This table lists the formation energy and net spin moment per atom of 11 crystals of space group C2/c, calculated with PBEsol in VASP. Mean atomic masses are derived from the formulas and do not depend on the calculations.

```
crystal  mean atomic mass (u)  formation energy (eV/atom)  net moment per atom (μB)
CoPd3                      95                        0.05                       0.8
Ni2Pd                      75                        0.04                       0.6
NiPd3                      94                        0.04                       0.5
FeCo3                      58                        0.03                       1.8
FeNi                       57                        0.00                       1.6
KFeTe2                     88                       -0.41                       0.0
FeHO2                      22                       -1.20                       0.0
CaNiCl5                    39                       -1.27                       0.0
Mn2CrO4                    32                       -1.75                       0.3
Sr2MnO3                    46                       -2.31                       0.8
NbVO4                      35                       -2.55                       0.3
```

Within the table, the formation energy is highest for CoPd3, at 0.05 eV/atom, and lowest for NbVO4, at -2.55 eV/atom. As a tendency, the mean atomic mass is higher for crystals whose formation energy is higher.

FeHO2 and Sr2MnO3 run against the tendency: with a formation energy of -1.20 eV/atom against -2.31 eV/atom, FeHO2 has the higher formation energy, whereas its mean atomic mass, 22 u against 46 u, is lower. A second departure from the tendency appears in the comparison of FeCo3 with KFeTe2. Here FeCo3 has the higher formation energy (0.03 eV/atom versus -0.41 eV/atom), whereas its mean atomic mass, 58 u, is lower than the 88 u computed for KFeTe2. For the 4 crystals that contain oxygen, the formation energy averages -1.95 eV/atom. The other crystals average -0.22 eV/atom.